We calculated the band gaps of 11 crystals that contain oxygen with PBE+D3, using Quantum ESPRESSO, and list them in the table. The calculations use crystal structures that had already been relaxed with another method, PBE. The mean atomic mass in the table is not a result of the calculations but follows directly from the formula.

```
crystal     structure  band gap (eV)  mean atomic mass (u)
MgCd2SnO4        P4mm           0.24                    54
InCuO2           R-3m           0.23                    53
SnO2         I4_1/amd           1.29                    50
Al2In2S3O3         R3           0.00                    43
GeSnO4            I-4           2.72                    43
Mg2Zn3CdO6         Cm           1.08                    38
MgZn3O4        Pmn2_1           1.19                    36
MgZnO2         P4/mmm           1.48                    30
KAlGeO4          P6_3           3.74                    29
SiO2           P3_221           5.60                    20
SiO2           P6_422           5.57                    20
```

The largest band gap belongs to SiO2 (P3_221) (5.60 eV) and the smallest to Al2In2S3O3 (0.00 eV). On the whole, the mean atomic mass is lower where the band gap is larger, although the rule is not strict. GeSnO4 and MgZn3O4 provide a counterexample. The band gap of GeSnO4 is larger (2.72 eV against 1.19 eV), but the mean atomic mass of GeSnO4 is higher (43 u against 36 u).